Computed minimum direct gaps for a set of crystals of three elements

Calculated values of minimum direct gaps are reported here for 8 crystals of three elements. They were obtained with GPAW at the PBEsol level. Prior to these calculations, the geometries were optimised with PBE. The mean atomic mass is fixed by the chemical formula and is therefore not a result of the calculations.

```json
[
  {"crystal": "Li6Hf2O7", "structure": "C2/c", "minimum direct gap (eV)": 4.32, "mean atomic mass (u)": 34},
  {"crystal": "CsMgBr3", "structure": "P6_3/mmc", "minimum direct gap (eV)": 3.91, "mean atomic mass (u)": 79},
  {"crystal": "Li5TaO5", "structure": "C2/m", "minimum direct gap (eV)": 3.77, "mean atomic mass (u)": 27},
  {"crystal": "ZnSiO3", "structure": "Ibam", "minimum direct gap (eV)": 3.49, "mean atomic mass (u)": 28},
  {"crystal": "ScBiO3", "structure": "Cm", "minimum direct gap (eV)": 2.61, "mean atomic mass (u)": 60},
  {"crystal": "TiGe3O8", "structure": "C2/m", "minimum direct gap (eV)": 1.84, "mean atomic mass (u)": 33},
  {"crystal": "Cs2PbCl6", "structure": "Fm-3m", "minimum direct gap (eV)": 1.40, "mean atomic mass (u)": 76},
  {"crystal": "Mg2PCl", "structure": "R3m", "minimum direct gap (eV)": 0.19, "mean atomic mass (u)": 29}
]
```

Across the table, the minimum direct gap is largest for Li6Hf2O7 (4.32 eV) and smallest for Mg2PCl (0.19 eV). Within this set, the minimum direct gap shows no systematic dependence on the mean atomic mass.